A table of electron affinity, ionisation energy and minimum direct gap for films that contain sulfur

This table covers 6 films that contain sulfur. For each, it gives the electron affinity, ionisation energy and minimum direct gap, calculated with rVV10 in Quantum ESPRESSO. Structural relaxation was done separately, with PBEsol.

| crystal | crystal structure | film | electron affinity (eV) | ionisation energy (eV) | minimum direct gap (eV) |
|---|---|---|---|---|---|
| SnPbSeS(11-20) | R3m | 12.6 Å | 3.643 | 4.80 | 1.294 |
| Al2CS(11-20) | R3m | 6.9 Å | 3.815 | 4.97 | 1.233 |
| Sb2TeSeS(010) | P2_1/m | 8.1 Å | 3.920 | 5.02 | 1.240 |
| K4TeC4S3N4(010) | – | 13 Å, Te at the surface | 2.133 | 5.61 | 3.504 |
| KCSN(010) | – | 13 Å, S at the surface | 2.006 | 6.02 | 4.097 |
| Cd2SeS(11-20) | P3m1 | 8.4 Å | 4.450 | 6.04 | 1.591 |

The largest minimum direct gap in the table belongs to KCSN(010) (4.097 eV). The smallest minimum direct gap belongs to Al2CS(11-20) (1.233 eV). The ionisation energy largely follows the minimum direct gap. Crystals with a larger minimum direct gap mostly show a higher ionisation energy. An exception is SnPbSeS(11-20). Its minimum direct gap of 1.294 eV is larger than the 1.233 eV of Al2CS(11-20). Its ionisation energy of 4.80 eV is lower than the 4.97 eV of Al2CS(11-20).